Computed gap between filled and empty levels, maximum shift of a host atom and maximum atomic spin moment of point defects in crystals that contain silicon

The table below lists the gap between filled and empty levels, maximum shift of a host atom and maximum atomic spin moment of 7 point defects in crystals that contain silicon, calculated with PBEsol in the unnamed code.

\begin{tabular}{lrrrrr}
\hline
crystal & crystal structure & defect & gap between filled and empty levels (eV) & max. shift of a host atom (Å) & max. spin moment of an atom (μB) \\
\hline
LuScSi2O7 & C2 & Lu interstitial, cell of 34 atoms & 0.06 & 0.9 & 0.119 \\
ScInSi2O7 & C2 & In interstitial, cell of 34 atoms & 0.17 & 0.7 & 0.068 \\
SiCO4 & P2 & Si vacancy (site 2 of 2), cell of 35 atoms & 0.28 & 0.4 & 0.587 \\
Cd2SiGeO6 & R3 & Cd-on-Ge antisite, cell of 40 atoms & 0.35 & 0.3 & 0.214 \\
Mg4Si2GeSnN8 & P1 & Mg-on-Si antisite (site 2 of 2), cell of 32 atoms & 0.00 & 0.3 & 0.258 \\
Ba2SiO4 & Pnma & Ba vacancy (20-fold site), cell of 27 atoms & 0.00 & 0.2 & 0.326 \\
SiGe5N8 & Pm & Ge vacancy (site 1 of 5), cell of 27 atoms & 0.00 & 0.2 & 0.635 \\
\hline
\end{tabular}

The 3 crystals that contain germanium had a mean maximum shift of a host atom of 0.3 Å, the others one of 0.6 Å. A larger maximum atomic spin moment mostly went together with a smaller maximum shift of a host atom. Against the tendency, the Si vacancy in SiCO4 shows a larger maximum atomic spin moment than the Cd-on-Ge antisite in Cd2SiGeO6 (0.587 μB vs. 0.214 μB), while its maximum shift of a host atom is larger (0.4 Å vs. 0.3 Å).